This brief covers 13 crystals of space group Cmmm. Their density of states near the Fermi level, volume per atom and density were calculated with PBE, run in SIESTA 5.4.2.

```
crystal   DOS within 0.2 eV of the Fermi level (states/eV per atom)  volume per atom (Å³)  density (g/cm³)
CoRu                                                          1.603                 12.96             10.3
TiMo                                                          1.219                 16.01              7.5
YCoNi4                                                        1.165                 13.68              7.7
AgPd3                                                         1.124                 15.82             11.2
Mn2InB2                                                       0.754                 10.62              7.7
Mn2GaB2                                                       0.597                  9.33              7.2
RhIrO4                                                        0.539                 10.77              9.2
Al3Ni5                                                        0.504                 11.66              6.7
TaMo3                                                         0.481                 16.40             11.9
Ti3NbN4                                                       0.441                  9.98              6.1
VWO4                                                          0.431                 10.81              7.6
Ta4Si3Ge                                                      0.416                 16.24             11.3
YMg2B6                                                        0.189                 10.62              3.5
```

TaMo3 has the largest volume per atom (16.40 Å³), while Mn2GaB2 has the smallest volume per atom (9.33 Å³). As a tendency, a higher density goes with a larger volume per atom. Compare RhIrO4 with TiMo: the density is 9.2 g/cm³ against 7.5 g/cm³, so higher for RhIrO4, while the volume per atom of RhIrO4 is smaller, 10.77 Å³ against 16.01 Å³. Density (g/cm³) = 1.6605 × mean atomic mass (u) / volume per atom (Å³). The mean volume per atom is 10.19 Å³ over the 3 crystals that contain boron and 13.43 Å³ over the remainder.